# Crystals of space group I-4m2 that contain phosphorus and their calculated minimum direct gap, lattice parameter c and density

For 8 crystals of space group I-4m2 that contain phosphorus, the minimum direct gap, lattice parameter c and density were calculated with r2SCAN+D3(BJ), using GPAW, and the results are collected in the table.

```
crystal  minimum direct gap (eV)   c (Å)  density (g/cm³)
Al2GaP3                    2.189  16.350              2.9
In2TlP3                    0.437  17.730              5.6
AlGa2P3                    2.111  16.347              3.5
Al3As2P                    2.184  16.754              3.3
In3As2P                    0.464  17.999              5.4
B3AsP2                     1.244  13.809              3.8
Ga2TlP3                    1.019  17.019              5.4
Ga3As2P                    1.469  16.751              5.0
```

No crystal here exceeds In2TlP3 in density, which reaches 5.6 g/cm³, and none falls below Al2GaP3, which comes to 2.9 g/cm³. Crystals with a higher density tend to have a smaller minimum direct gap. The density of Ga3As2P is higher than that of B3AsP2, 5.0 g/cm³ compared with 3.8 g/cm³, and still its minimum direct gap is larger: 1.469 eV for Ga3As2P, 1.244 eV for B3AsP2. The density increases step by step in the series Al3As2P 3.3 g/cm³, Ga3As2P 5.0 g/cm³, In3As2P 5.4 g/cm³, in which one element descends through its group. Splitting the table into the 3 crystals that contain aluminium and the rest gives mean density values of 3.2 g/cm³ and 5.0 g/cm³.